**Crystals that contain zirconium and their calculated bulk modulus, Young's modulus and formation energy**

Collected here are the bulk modulus, Young's modulus and formation energy of 6 crystals that contain zirconium. None of the values is taken from experiment, since each was obtained in an r2SCAN+D3(BJ) calculation with VASP.

```
crystal  structure  bulk modulus (GPa)  Young's modulus (GPa)  formation energy (eV/atom)
ZrSeS         P2/m                  36                     60                      -1.719
ZrSeS        P-3m1                  36                     61                      -1.524
Zr2SeS3      P-3m1                  37                     61                      -1.793
ZrPt2S6      P-31m                  37                     33                      -0.865
ZrS2     CdI2 type                  38                     64                      -1.868
Zr3SiS8      P-3m1                  39                     61                      -1.483
```

Crystals with a higher Young's modulus tend to have a lower formation energy, although the trend is not strict. An exception to the trend appears when Zr3SiS8 is compared with ZrSeS (P2/m). The Young's modulus of Zr3SiS8, 61 GPa, is higher than that of ZrSeS (P2/m), 60 GPa, and still its formation energy is higher, -1.483 eV/atom against -1.719 eV/atom.